For 6 crystals of space group P-6m2, we calculate the band gap, density and volume per atom with HSE06+D3, running the calculations in VASP 6.6.1, and collect the results in the table below. Unlike the other columns, the mean atomic mass needs no calculation beyond the formula itself.

```
crystal  band gap (eV)  density (g/cm³)  mean atomic mass (u)  volume per atom (Å³)
In2TeSe           0.72             5.46                 109.1                 33.14
InSe              1.22             5.35                  96.9                 30.08
Al2TeSe           1.72             3.80                  65.1                 28.43
GaSe              1.91             4.93                  74.3                 25.03
WMoSe4            1.50             8.15                  99.3                 20.23
GaBN2             2.77             3.38                  27.1                 13.35
```

Sort the crystals by mean atomic mass, and their band gaps mostly run the other way. Compare GaSe with Al2TeSe. The mean atomic mass is higher for GaSe, 74.3 u against 65.1 u, and still the band gap of GaSe is larger: 1.91 eV against 1.72 eV. The band gap ranges from 0.72 eV for In2TeSe up to 2.77 eV for GaBN2.